Change in volume per atom and distance to the site's neighbours of point defects in crystals that contain sulfur, calculated values

The table below gives the change in volume per atom and distance to the site's neighbours of 12 point defects in crystals that contain sulfur, as calculated with PET-OMat-S in UPET.

```
crystal      crystal structure                                                             defect  change in volume (%)  mean distance to neighbours (Å)
ScS                  rock salt                                         In-doped, cell of 54 atoms                  1.78                             2.77
Nb3S4                   P6_3/m                                         Ta-doped, cell of 28 atoms                 -0.15                             2.62
GaInS3                     R32                                         Se-doped, cell of 30 atoms                  0.94                             2.69
Cd4Hg2Se3S3               P3m1                                                             25% Ga                 -0.94                             2.50
PbS                  rock salt                                          P-doped, cell of 32 atoms                 -0.53                             2.93
SnPb3S4                 P4/mmm                                                            12.5% I                  6.43                             3.17
ZnCdHgS3                  P3m1                                                             25% Ag                 -0.97                             2.51
Cd2HgSeS2                 P3m1                                         Mn-doped, cell of 24 atoms                 -1.50                             2.45
Cd4SeS3                   P3m1                                                           6.25% In                  0.52                             2.55
CdS                      I-4m2  Li-doped, +2% biaxial strain in the (001) plane, cell of 32 atoms                 -1.35                             2.48
Cd2SeS                  P4/mmm                                                           12.5% As                  0.96                             2.85
Al2PbS4                   Cccm                                         Cd-doped, cell of 28 atoms                  2.51                             2.55
```

- The values of change in volume per atom lie between -1.50 %, found for Mn-doped Cd2HgSeS2, and 6.43 %, found for SnPb3S4 with 12.5% I.
- As a rule, the distance to the site's neighbours and the change in volume per atom rise together in this table, although individual crystals may depart from this.
- Compare P-doped PbS and Cd-doped Al2PbS4: the distance to the site's neighbours is larger for P-doped PbS (2.93 Å against 2.55 Å), whereas the change in volume per atom of P-doped PbS is smaller (-0.53 % against 2.51 %). This does not follow the tendency.
- Taking separately the 3 crystals that contain lead, one obtains a mean change in volume per atom of 2.80 %. The remaining crystals give -0.08 %.